### Transverse speed of sound, longitudinal speed of sound, mean nearest-neighbour distance and density calculated for crystals of space group Cmmm

For 13 crystals of space group Cmmm, the transverse speed of sound, longitudinal speed of sound, mean nearest-neighbour distance and density were calculated with PET-OMAD-S using UPET, and the results are collected in the table.

| crystal | transverse speed of sound (km/s) | longitudinal speed of sound (km/s) | mean nearest-neighbour distance (Å) | density (g/cm³) |
|---|---|---|---|---|
| YVAl6 | 4.1 | 6.875 | 2.735 | 3.8 |
| Na3BiSe4 | 1.7 | 3.152 | 2.901 | 4.9 |
| ScZrCo4Si4 | 4.1 | 7.088 | 2.350 | 6.1 |
| Zr3VC4 | 5.0 | 8.266 | 2.227 | 6.6 |
| LaYRu4Si4 | 3.1 | 5.598 | 2.529 | 7.4 |
| VWSi4 | 4.5 | 7.339 | 2.559 | 7.4 |
| Nb8C5N | 4.1 | 7.321 | 2.159 | 7.9 |
| VMo | 2.7 | 5.879 | 2.594 | 8.6 |
| Ti2NbRu3 | 3.0 | 5.971 | 2.659 | 9.3 |
| TiTa | 1.2 | 3.724 | 2.792 | 11.2 |
| AlGaCu10Hg4 | 1.6 | 3.700 | 2.552 | 11.5 |
| LuYOs4Si4 | 2.6 | 4.783 | 2.529 | 11.6 |
| Hf4C3O | 3.4 | 5.708 | 2.266 | 13.2 |

On the whole, the longitudinal speed of sound was higher where the transverse speed of sound was higher, although the tendency was not strict. Against this tendency, Na3BiSe4 had a higher transverse speed of sound than TiTa (1.7 km/s against 1.2 km/s) but a longitudinal speed of sound that was lower (3.152 km/s against 3.724 km/s). Among the crystals in the table, 4 contain vanadium. Their mean transverse speed of sound came to 4.1 km/s, while the remaining crystals averaged 2.8 km/s.

These calculations did not show whether all of these crystals can be made, and some of them exist only on paper.